### Computed Fermi velocity and density of states near the Fermi level for a set of crystals that contain platinum

For 14 crystals that contain platinum, the Fermi velocity and density of states near the Fermi level given below were obtained from LAK calculations performed with VASP. Prior to these calculations, the geometries were relaxed with PBE. Only the mean atomic mass is taken directly from the formula rather than from the calculations.

```json
[
  {"crystal": "MgPtO2 (R-3m)", "mean Fermi velocity (×10⁵ m/s)": 2.62, "DOS within 0.2 eV of the Fermi level (states/eV per atom)": 0.902, "mean atomic mass (u)": 62.8},
  {"crystal": "TiAl2Pt (Heusler)", "mean Fermi velocity (×10⁵ m/s)": 4.92, "DOS within 0.2 eV of the Fermi level (states/eV per atom)": 0.394, "mean atomic mass (u)": 74.2},
  {"crystal": "Ti2ZnPt (P4mm)", "mean Fermi velocity (×10⁵ m/s)": 3.79, "DOS within 0.2 eV of the Fermi level (states/eV per atom)": 0.510, "mean atomic mass (u)": 89.0},
  {"crystal": "NiPtSi (half-Heusler)", "mean Fermi velocity (×10⁵ m/s)": 5.53, "DOS within 0.2 eV of the Fermi level (states/eV per atom)": 0.521, "mean atomic mass (u)": 94.0},
  {"crystal": "FeNiPtMo (P4mm)", "mean Fermi velocity (×10⁵ m/s)": 3.85, "DOS within 0.2 eV of the Fermi level (states/eV per atom)": 0.668, "mean atomic mass (u)": 101.4},
  {"crystal": "HgPtO2 (R-3m)", "mean Fermi velocity (×10⁵ m/s)": 3.57, "DOS within 0.2 eV of the Fermi level (states/eV per atom)": 0.830, "mean atomic mass (u)": 106.9},
  {"crystal": "Zr2ZnPt (P4mm)", "mean Fermi velocity (×10⁵ m/s)": 4.28, "DOS within 0.2 eV of the Fermi level (states/eV per atom)": 0.574, "mean atomic mass (u)": 110.7},
  {"crystal": "TiPt (Pmma)", "mean Fermi velocity (×10⁵ m/s)": 3.66, "DOS within 0.2 eV of the Fermi level (states/eV per atom)": 0.828, "mean atomic mass (u)": 121.5},
  {"crystal": "Pt2SiGe (P4/mmm)", "mean Fermi velocity (×10⁵ m/s)": 6.55, "DOS within 0.2 eV of the Fermi level (states/eV per atom)": 0.465, "mean atomic mass (u)": 122.7},
  {"crystal": "NiPt (P4/mmm)", "mean Fermi velocity (×10⁵ m/s)": 4.59, "DOS within 0.2 eV of the Fermi level (states/eV per atom)": 0.824, "mean atomic mass (u)": 126.9},
  {"crystal": "Pd2Pt (I4/mmm)", "mean Fermi velocity (×10⁵ m/s)": 2.83, "DOS within 0.2 eV of the Fermi level (states/eV per atom)": 1.920, "mean atomic mass (u)": 136.0},
  {"crystal": "CuAuPtSn (F-43m)", "mean Fermi velocity (×10⁵ m/s)": 10.87, "DOS within 0.2 eV of the Fermi level (states/eV per atom)": 0.317, "mean atomic mass (u)": 143.6},
  {"crystal": "Hf2ZnPt (P4mm)", "mean Fermi velocity (×10⁵ m/s)": 4.19, "DOS within 0.2 eV of the Fermi level (states/eV per atom)": 0.515, "mean atomic mass (u)": 154.4},
  {"crystal": "VPtIrRe (Pmm2)", "mean Fermi velocity (×10⁵ m/s)": 4.70, "DOS within 0.2 eV of the Fermi level (states/eV per atom)": 0.518, "mean atomic mass (u)": 156.1}
]
```

Crystals with a higher Fermi velocity tend to have a lower density of states near the Fermi level. One departure from the trend involves NiPt and Ti2ZnPt: NiPt has the higher Fermi velocity of the two (4.59 ×10⁵ m/s versus 3.79 ×10⁵ m/s) but the higher density of states near the Fermi level (0.824 states/eV per atom versus 0.510 states/eV per atom). Replacing one element by the next member of its group does not shift the density of states near the Fermi level in a single direction: Ti2ZnPt 0.510 states/eV per atom, Zr2ZnPt 0.574 states/eV per atom, Hf2ZnPt 0.515 states/eV per atom. The density of states near the Fermi level is highest for Pd2Pt (1.920 states/eV per atom) and lowest for CuAuPtSn (0.317 states/eV per atom). Calculations of this kind do not establish whether all of these crystals can be made, and some of them exist only on paper.